The table below lists volume per atom, density and formation energy for 13 crystals that contain arsenic, calculated with PBEsol in VASP. The mean atomic mass is not a calculated result. It follows from the formula.

| crystal | mean atomic mass (u) | volume per atom (Å³) | density (g/cm³) | formation energy (eV/atom) |
|---|---|---|---|---|
| K5AuAs2 (P6_3/mmc) | 68 | 33.6 | 3.347 | -0.4207 |
| CsSc2AsC (P4mm) | 62 | 28.8 | 3.577 | -0.4356 |
| Al4GaAs4P (I-4) | 51 | 22.4 | 3.775 | -0.4349 |
| KZnAs (half-Heusler) | 60 | 25.2 | 3.945 | -0.0097 |
| V3Al3As8 (R3) | 60 | 24.3 | 4.062 | 0.1076 |
| Al2Ga4As3P3 (P1) | 54 | 21.5 | 4.196 | -0.3954 |
| CsZr2As2 (I4/mmm) | 93 | 31.1 | 4.975 | -0.7052 |
| Zn3GaAs2P (P-6m2) | 64 | 19.6 | 5.419 | 0.0167 |
| Ga2InSb2As (Cm) | 95 | 28.4 | 5.579 | -0.1248 |
| GaIn4As3N8 (P3m1) | 54 | 14.5 | 6.191 | 0.2489 |
| GaIn5As2N4 (P31m) | 71 | 18.3 | 6.442 | 0.0675 |
| ZrIrAs (half-Heusler) | 119 | 18.8 | 10.533 | -0.9319 |
| Ta6AsP5 (P-62m) | 110 | 15.7 | 11.621 | -0.8602 |

K5AuAs2 has the largest volume per atom, 33.6 Å³, and GaIn4As3N8 the smallest, 14.5 Å³. Density generally runs against volume per atom: crystals whose volume per atom is larger mostly have a lower density. An exception: CsZr2As2 has a volume per atom of 31.1 Å³ against 22.4 Å³ for Al4GaAs4P, so the larger value, but a density of 4.975 g/cm³ against 3.775 g/cm³, which is higher. CsZr2As2 is denser than Al4GaAs4P despite its larger volume per atom. Its atoms have a mean mass of 93 u, compared with 51 u for Al4GaAs4P, and that accounts for the difference.